**Computed density and lattice parameter a across crystals of space group P4mm that contain nitrogen**

We calculated the density and lattice parameter a for 15 crystals of space group P4mm that contain nitrogen using MACE-MPA-0 in MACE 0.3.16, and the results are gathered in the table. Keep in mind that the mean atomic mass is simply worked out from the formula and is not an output of the calculations. A word of caution: whether all of these crystals can be made is not something these calculations show. Some of them have never left the paper.

```json
[
  {"crystal": "NbCr2WN2", "density (g/cm³)": 10.2, "a (Å)": 3.02, "mean atomic mass (u)": 68},
  {"crystal": "ScAlGa2N4", "density (g/cm³)": 5.5, "a (Å)": 3.08, "mean atomic mass (u)": 33},
  {"crystal": "Ta4BrN", "density (g/cm³)": 13.5, "a (Å)": 3.18, "mean atomic mass (u)": 136},
  {"crystal": "Hf3TiCN3", "density (g/cm³)": 11.6, "a (Å)": 3.19, "mean atomic mass (u)": 80},
  {"crystal": "Zr2HfVN4", "density (g/cm³)": 8.5, "a (Å)": 3.19, "mean atomic mass (u)": 58},
  {"crystal": "ZrHf2MoN4", "density (g/cm³)": 10.8, "a (Å)": 3.19, "mean atomic mass (u)": 75},
  {"crystal": "YSc2AlN4", "density (g/cm³)": 4.5, "a (Å)": 3.23, "mean atomic mass (u)": 33},
  {"crystal": "ZrNbCN", "density (g/cm³)": 7.3, "a (Å)": 3.23, "mean atomic mass (u)": 53},
  {"crystal": "YSc2GaN4", "density (g/cm³)": 5.1, "a (Å)": 3.24, "mean atomic mass (u)": 38},
  {"crystal": "YSc2InN4", "density (g/cm³)": 5.7, "a (Å)": 3.32, "mean atomic mass (u)": 44},
  {"crystal": "YAlInN3", "density (g/cm³)": 6.1, "a (Å)": 3.33, "mean atomic mass (u)": 45},
  {"crystal": "Ba2VPN4", "density (g/cm³)": 5.6, "a (Å)": 3.97, "mean atomic mass (u)": 52},
  {"crystal": "Ba2VBiN4", "density (g/cm³)": 6.8, "a (Å)": 4.06, "mean atomic mass (u)": 74},
  {"crystal": "Ba2VAsN4", "density (g/cm³)": 5.8, "a (Å)": 4.07, "mean atomic mass (u)": 57},
  {"crystal": "In3Au3Sb2N2", "density (g/cm³)": 9.4, "a (Å)": 4.41, "mean atomic mass (u)": 121}
]
```

As a rough rule in this set, the higher the mean atomic mass, the higher the density, with some pairs breaking the pattern. Ba2VBiN4 runs against this trend. Its mean atomic mass is higher than that of Zr2HfVN4 (74 u against 58 u), yet its density is lower (6.8 g/cm³ against 8.5 g/cm³). Why is Ba2VBiN4 less dense than Zr2HfVN4 despite its heavier atoms? Its atoms occupy more space, 18.1 Å³ compared with 11.5 Å³, and density is just mean atomic mass over volume per atom. In3Au3Sb2N2 is another exception. Its mean atomic mass is higher than that of ZrHf2MoN4 (121 u against 75 u), yet its density, at 9.4 g/cm³, is lower than the 10.8 g/cm³ of ZrHf2MoN4. The volume per atom of In3Au3Sb2N2 is 21.2 Å³, that of ZrHf2MoN4 only 11.5 Å³. This is why In3Au3Sb2N2 ends up less dense although its atoms are heavier, since density is mass per atom over volume per atom. Of all entries, Ta4BrN has the highest density (13.5 g/cm³) and YSc2AlN4 has the lowest density (4.5 g/cm³).